**Computed lattice parameter b and net spin moment per atom for crystals of space group P2/m that contain sulfur**

With PBE in VASP 6.6.1, the lattice parameter b and net spin moment per atom were calculated for 9 crystals of space group P2/m that contain sulfur, and the table collects the results.

```
crystal   b (Å)  net moment per atom (μB)
NaV2S4     3.30                      0.06
CrAgWS4    3.33                      0.21
CrCuWS4    3.33                      0.21
NaCrWS4    3.39                      0.24
NaFe2S4    3.39                      0.43
NaCr2S4    3.46                      0.72
Cr2CuS4    3.47                      0.72
ZrCrAgS4   3.61                      0.43
NaCrTeS4   3.69                      0.43
```

The lattice parameter b of NaCrTeS4, 3.69 Å, is the largest in the table, and that of NaV2S4, 3.30 Å, is the smallest. On the whole, the lattice parameter b rises with the net spin moment per atom, though not in every case. A counterexample is NaCr2S4, whose net spin moment per atom of 0.72 μB is larger than the 0.43 μB of NaCrTeS4, while its lattice parameter b, 3.46 Å, is smaller than the 3.69 Å found for NaCrTeS4. A mean lattice parameter b of 3.35 Å holds for the 3 crystals that contain tungsten, and one of 3.49 Å for the others.

Some of these crystals exist only on paper, and calculations of this kind cannot show whether all of them can be made.